**Calculated lattice parameters a of crystals of space group Imm2**

The table lists the calculated lattice parameters a of 8 crystals of space group Imm2, obtained at the PBE+D3 level with GPAW. Unlike the other columns, the mean atomic mass required no calculation beyond the formula.

| crystal | a (Å) | mean atomic mass (u) |
|---|---|---|
| Al2GaP3 | 3.8859 | 36.10 |
| Al2GaAsP2 | 3.9342 | 43.43 |
| AlGa4P5 | 3.8951 | 46.07 |
| Al2GaAs3 | 4.0408 | 58.08 |
| Ga3As2P | 4.0016 | 65.00 |
| Ga3Sb2P | 4.2060 | 80.61 |
| Ga3Sb2As | 4.2619 | 87.94 |
| AlIn2SbAs2 | 4.3247 | 88.04 |

Where the lattice parameter a was larger, the mean atomic mass was usually higher too. The tendency did not hold for Al2GaAsP2 and AlGa4P5. Although Al2GaAsP2 had the larger lattice parameter a, 3.9342 Å against 3.8951 Å, its mean atomic mass was lower (43.43 u against 46.07 u).